I used VASP with LDA to calculate the lattice parameter a, formation energy and density of states near the Fermi level of the 16 crystals with the Heusler structure in this table.

| crystal | a (Å) | formation energy (eV/atom) | DOS within 0.2 eV of the Fermi level (states/eV per atom) |
|---|---|---|---|
| LuPd2Sn | 6.564 | -0.9070 | 0.4 |
| Li2AuBi | 6.462 | -0.4688 | 0.3 |
| ScPd2Sn | 6.440 | -0.9271 | 0.5 |
| LiIn2Pd | 6.440 | -0.5250 | 0.3 |
| ScHgPd2 | 6.421 | -0.7134 | 0.6 |
| TaInRu2 | 6.264 | -0.3208 | 0.1 |
| TiTaRu2 | 6.153 | -0.5252 | 0.9 |
| ZrTiNi2 | 6.091 | -0.3471 | 1.3 |
| LiGa2Pt | 6.034 | -0.6652 | 0.2 |
| Ni2AgSn | 6.031 | -0.1110 | 0.5 |
| LiGa2Pd | 6.015 | -0.5739 | 0.2 |
| TiNi2Sb | 5.996 | -0.4175 | 0.6 |
| TiAlRu2 | 5.984 | -0.7521 | 0.9 |
| Al2RhIr | 5.933 | -1.0446 | 0.3 |
| LiGa2Ni | 5.751 | -0.4526 | 0.2 |
| TiNi2B | 5.427 | -0.2164 | 0.7 |

The lattice parameter a ranges from 5.427 Å for TiNi2B to 6.564 Å for LuPd2Sn. There is no clear tendency linking lattice parameter a and formation energy among these entries. Replacing one element by the next in its group gives LiGa2Ni 5.751 Å, LiGa2Pd 6.015 Å, LiGa2Pt 6.034 Å, so the lattice parameter a rises at each step. Ni2AgSn and LiGa2Pd have nearly the same lattice parameter a (6.031 Å and 6.015 Å) but clearly different formation energies: -0.1110 eV/atom and -0.5739 eV/atom. Among the entries, 5 crystals contain nickel. Their mean lattice parameter a is 5.859 Å, while the others average 6.246 Å.